## A look at crystals of space group Cm that contain sulfur through their densities of states near the Fermi level

For 9 crystals of space group Cm that contain sulfur, we calculated the densities of states near the Fermi level with LDA, using FLEUR MaX-R8.1. The results are collected in the table that follows. The atomic positions and cell shapes come from an earlier relaxation with PBE+D3(BJ), a different method from the one used for the values themselves. One column is different in kind: the mean atomic mass is simply worked out from the formula of each crystal.

```
crystal    mean atomic mass (u)  DOS within 0.2 eV of the Fermi level (states/eV per atom)
ZrMo2S6                   52.83                                                      0.609
TiSnSe3S                  72.59                                                      0.327
TaWS4                     82.17                                                      0.422
ReWS4                     83.05                                                      0.425
TiMoS4                    45.34                                                      0.587
ZrSnSe2S2                 72.00                                                      0.216
TaMoS4                    67.52                                                      0.457
NbWS4                     67.50                                                      0.457
NbMoS4                    52.85                                                      0.494
```

As a rule of thumb, the mean atomic mass runs against the density of states near the Fermi level here. A crystal whose density of states near the Fermi level is higher mostly has a mean atomic mass that is lower. The tendency does not hold everywhere. Compared with ZrSnSe2S2, ReWS4 has a higher density of states near the Fermi level (0.425 states/eV per atom against 0.216 states/eV per atom) but a higher mean atomic mass (83.05 u against 72.00 u). The highest density of states near the Fermi level belongs to ZrMo2S6 (0.609 states/eV per atom), while ZrSnSe2S2 has the lowest (0.216 states/eV per atom). On average, the density of states near the Fermi level is 0.537 states/eV per atom for the 4 crystals that contain molybdenum and 0.369 states/eV per atom for the remaining ones.